For 10 crystals of two elements, the Fermi velocity, density of states near the Fermi level and product of resistivity and mean free path listed here come from calculations with PBE, carried out in Elk. All values refer to crystal structures that were relaxed beforehand with PBEsol. One column stands apart: the mean atomic mass is read off the formula, not obtained from the calculations.

<table>
<tr><th>crystal</th><th>mean Fermi velocity (×10⁵ m/s)</th><th>DOS within 0.2 eV of the Fermi level (states/eV per atom)</th><th>resistivity × mean free path (×10⁻¹⁶ Ω m²)</th><th>mean atomic mass (u)</th></tr>
<tr><td>HfRu (CsCl type)</td><td>6.617</td><td>0.2</td><td>20.8</td><td>139.8</td></tr>
<tr><td>WMo (CsCl type)</td><td>6.428</td><td>0.5</td><td>7.0</td><td>139.9</td></tr>
<tr><td>TiMo (CsCl type)</td><td>4.285</td><td>1.7</td><td>3.7</td><td>71.9</td></tr>
<tr><td>NbW (CsCl type)</td><td>8.388</td><td>0.6</td><td>6.7</td><td>138.4</td></tr>
<tr><td>GaRu (CsCl type)</td><td>4.811</td><td>0.9</td><td>5.7</td><td>85.4</td></tr>
<tr><td>ScS (rock salt)</td><td>7.492</td><td>0.5</td><td>8.5</td><td>38.5</td></tr>
<tr><td>NbC (rock salt)</td><td>8.192</td><td>0.4</td><td>7.1</td><td>52.5</td></tr>
<tr><td>MgAg (CsCl type)</td><td>12.721</td><td>0.3</td><td>9.1</td><td>66.1</td></tr>
<tr><td>AlRu (CsCl type)</td><td>5.602</td><td>0.8</td><td>5.5</td><td>64.0</td></tr>
<tr><td>TiN (rock salt)</td><td>7.236</td><td>0.4</td><td>6.0</td><td>30.9</td></tr>
</table>

The product of resistivity and mean free path and the density of states near the Fermi level tend to pull in opposite directions: where the product of resistivity and mean free path is larger, the density of states near the Fermi level is usually lower. The trend does not always hold. WMo has a larger product of resistivity and mean free path than TiN (7.0 ×10⁻¹⁶ Ω m² against 6.0 ×10⁻¹⁶ Ω m²), yet its density of states near the Fermi level is higher: 0.5 states/eV per atom compared with 0.4 states/eV per atom. The largest product of resistivity and mean free path in the table belongs to HfRu, at 20.8 ×10⁻¹⁶ Ω m², while TiMo sits at the other end with 3.7 ×10⁻¹⁶ Ω m².